Results for films with (010) faces: work function and density of states near the Fermi level

The table lists the work function and density of states near the Fermi level of 16 films with (010) faces, calculated with PBEsol in VASP 6.6.1. Prior to the calculations, each structure was relaxed using PBE.

```
crystal,crystal structure,film,work function (eV),DOS within 0.2 eV of the Fermi level (states/eV per atom)
GaAlSb2(010),Cm,8.2 Å,4.47,0.333
ZrHfSi2(010),–,"11 Å, Zr at the surface",3.92,0.671
Zr3CN2(010),Immm,9.3 Å,2.62,0.242
CoAuSi2(010),Pmn2_1,16.4 Å,4.90,0.376
CuSe2(010),Pnnm,12.5 Å,5.16,0.524
NbW(010),Cmme,4.6 Å,4.61,1.201
ZrTiGe2(010),Amm2,3.9 Å,4.03,1.250
TiW5(010),Cmmm,13.5 Å,4.96,0.646
TaW2(010),Fmmm,11.5 Å,4.86,0.673
ZrTiSi4(010),P2_1/m,3.6 Å,4.33,0.517
CoNiSiGe(010),Pmn2_1,5.3 Å,4.78,1.066
NiPtSi2(010),Pmc2_1,11.7 Å,4.79,0.506
ZrTiSi2(010),Pmn2_1,13.5 Å,2.65,0.573
VNiPt(010),Imm2,7.3 Å,4.65,1.315
Si3Sn3Se2O10(010),–,"10 Å, Se at the surface",5.25,0.151
AuPdSn8(010),C222,17.6 Å,4.07,0.469
```

The data give no clear trend of density of states near the Fermi level with work function. Dividing the table by whether the crystals contain nickel gives 3 crystals with a mean density of states near the Fermi level of 0.962 states/eV per atom and a remainder with a mean of 0.587 states/eV per atom.